Minimum optical phonon frequency, mean nearest-neighbour distance, maximum zone-centre phonon frequency without LO shift and formation energy for a set of crystals of space group Pmmm

I calculated minimum optical phonon frequency, mean nearest-neighbour distance, maximum zone-centre phonon frequency without LO shift and formation energy for 11 crystals of space group Pmmm with PET-OMat-S, using UPET. The results are collected in the table below.

| crystal | min. optical phonon at Γ (cm⁻¹) | mean nearest-neighbour distance (Å) | max. phonon at Γ, no LO shift (cm⁻¹) | formation energy (eV/atom) |
|---|---|---|---|---|
| Cu3Pt3Si2 | -44.90 | 2.5932 | 296.80 | -0.29 |
| Al2GaInNi4 | 87.06 | 2.5096 | 339.44 | -0.41 |
| Ta2ZnSi | 24.74 | 2.8016 | 307.39 | -0.09 |
| Fe2Ni3Ru3 | 123.79 | 2.5617 | 249.19 | 0.10 |
| Mn6CuPt5 | 47.58 | 2.6857 | 249.12 | -0.29 |
| CsNaCd8Bi6 | -51.85 | 3.1391 | 114.17 | -0.06 |
| TiIrSi2 | 97.34 | 2.6522 | 384.69 | -0.51 |
| Mn3Fe2Ni3 | 145.15 | 2.5069 | 268.32 | -0.01 |
| Mn2FePt | 135.26 | 2.3909 | 252.39 | -0.09 |
| TiNbSi2 | -90.33 | 2.6023 | 387.60 | -0.44 |
| TiAlCoIr | 137.98 | 2.5926 | 359.51 | -0.73 |

- The largest value of formation energy in this set, 0.10 eV/atom, is that of Fe2Ni3Ru3. The smallest, -0.73 eV/atom, is that of TiAlCoIr.
- Crystals with a higher formation energy mostly have a lower maximum zone-centre phonon frequency without LO shift.
- An exception is Mn3Fe2Ni3: its formation energy (-0.01 eV/atom) is higher than that of Mn6CuPt5 (-0.29 eV/atom), yet its maximum zone-centre phonon frequency without LO shift (268.32 cm⁻¹) is higher than that of Mn6CuPt5 (249.12 cm⁻¹).
- Likewise, Fe2Ni3Ru3 does not follow the tendency when compared with CsNaCd8Bi6. With 0.10 eV/atom it has the higher formation energy (against -0.06 eV/atom for CsNaCd8Bi6), while its maximum zone-centre phonon frequency without LO shift is higher than that of CsNaCd8Bi6, at 249.19 cm⁻¹ versus 114.17 cm⁻¹.
- For the 3 crystals that contain titanium, the formation energy averages -0.56 eV/atom. For all other crystals in the table it averages -0.14 eV/atom.

A negative entry in the table of phonon frequencies marks an imaginary frequency. I take it as a sign that the structure is unstable in the form I computed.